### Mean nearest-neighbour distance and formation energy for crystals of space group Cmcm

Below are mean nearest-neighbour distance and formation energy of 17 crystals of space group Cmcm, all computed with LDA in SIESTA 5.4.2.

| crystal | mean nearest-neighbour distance (Å) | formation energy (eV/atom) |
|---|---|---|
| Sn2Te | 2.819 | -0.0130 |
| Li2RuSb2 | 2.722 | -0.1562 |
| Al3Sb2As | 2.685 | -0.1050 |
| SnS | 2.608 | -0.6229 |
| ZrNi | 2.585 | -0.4650 |
| Ge2Te | 2.534 | 0.0318 |
| Ge3Sn | 2.495 | 0.0317 |
| Si2Te | 2.418 | 0.0404 |
| MoSe3 | 2.391 | -0.0417 |
| BaZnSO | 2.255 | -2.1400 |
| MoB | 2.067 | -0.5915 |
| CaPtO3 | 2.058 | -2.0873 |
| LiTi2N3 | 1.923 | -1.9409 |
| LiCuO | 1.826 | -1.2275 |
| Al2SiO5 | 1.769 | -3.2760 |
| BaSO4 | 1.686 | -2.5298 |
| CdSO4 | 1.614 | -1.5920 |

The highest formation energy belongs to Si2Te (0.0404 eV/atom), the lowest to Al2SiO5 (-3.2760 eV/atom). By and large, the crystals with the larger mean nearest-neighbour distance are also those with the higher formation energy.

Compare Li2RuSb2 with Si2Te. With 2.722 Å, Li2RuSb2 has the larger mean nearest-neighbour distance (against 2.418 Å), yet its formation energy of -0.1562 eV/atom is lower than the 0.0404 eV/atom of Si2Te. The 6 crystals that contain oxygen have a mean formation energy of -2.1421 eV/atom. The others average -0.3484 eV/atom. Replacing one element by its heavier group neighbours lowers the formation energy each time: Si2Te 0.0404 eV/atom, Ge2Te 0.0318 eV/atom, Sn2Te -0.0130 eV/atom.